Using VASP 6.6.1 with PBEsol, we computed the surface energy and work function of 9 films that contain gallium. The table gives the values.

```
crystal	crystal structure	film	surface energy (J/m²)	work function (eV)
Ga3Os(001)	P4_2/mnm	10.1 Å	2.097	4.621
Ga3Co(100)	P4_2/mnm	15.5 Å	1.760	4.521
GaNi2As(010)	Pmc2_1	11.4 Å	1.565	4.606
LaGa2(11-20)	P6/mmm	10.7 Å	1.377	3.890
Ga3Pt2(0001)	P-3m1	15.8 Å	1.248	4.459
SrGa4(100)	I4/mmm	8.8 Å	0.793	3.854
AlGa(10-10)	R-3m	10.0 Å	0.734	4.168
NaGa4(100)	I4/mmm	8.4 Å	0.690	3.906
Ga4In(100)	P4/nbm	11.4 Å	0.684	4.049
```

The work function was largest for Ga3Os(001) (4.621 eV) and smallest for SrGa4(100) (3.854 eV). On the whole, the work function tended to be larger where the surface energy was higher.

Comparing LaGa2(11-20) with AlGa(10-10) gave an exception. LaGa2(11-20) had a higher surface energy, 1.377 J/m² against 0.734 J/m², and still a work function that was smaller, 3.890 eV against 4.168 eV. The trend also failed for SrGa4(100) and Ga4In(100). Although SrGa4(100) had a higher surface energy than Ga4In(100) (0.793 J/m² vs. 0.684 J/m²), the work function of SrGa4(100) (3.854 eV) was smaller than that of Ga4In(100) (4.049 eV).